# Table of density, density of states near the Fermi level and band gap for crystals of space group R-3

Using VASP 6.6.1 with PBEsol, we computed density, density of states near the Fermi level and band gap for 13 crystals of space group R-3. The values follow.

```
crystal    density (g/cm³)  DOS within 0.2 eV of the Fermi level (states/eV per atom)  band gap (eV)
Li2VBiS6               4.0                                                        0.6            0.0
Ti3FeS6                4.2                                                        0.5            0.0
BaMoB2O6               4.7                                                        0.4            0.0
ZrCuO3                 5.9                                                        0.9            0.0
Na2VOsO6               6.0                                                        0.3            0.0
CaLa2BiO6              6.4                                                        0.5            0.0
PTe3H                  6.4                                                        0.5            0.0
Y2PtSnO6               7.2                                                        0.5            0.0
La2PtSiO6              8.3                                                        0.8            0.0
TiAlBi2O6              8.5                                                        0.3            0.0
MnFeBi2O6              9.0                                                        0.4            0.0
AlRuBi2O6              9.3                                                        0.4            0.0
Cu2IrReN6              9.6                                                        0.6            0.0
```

Here the density of states near the Fermi level and the density are not clearly related. Cu2IrReN6 shows the highest density here (9.6 g/cm³), while Li2VBiS6 shows the lowest (4.0 g/cm³).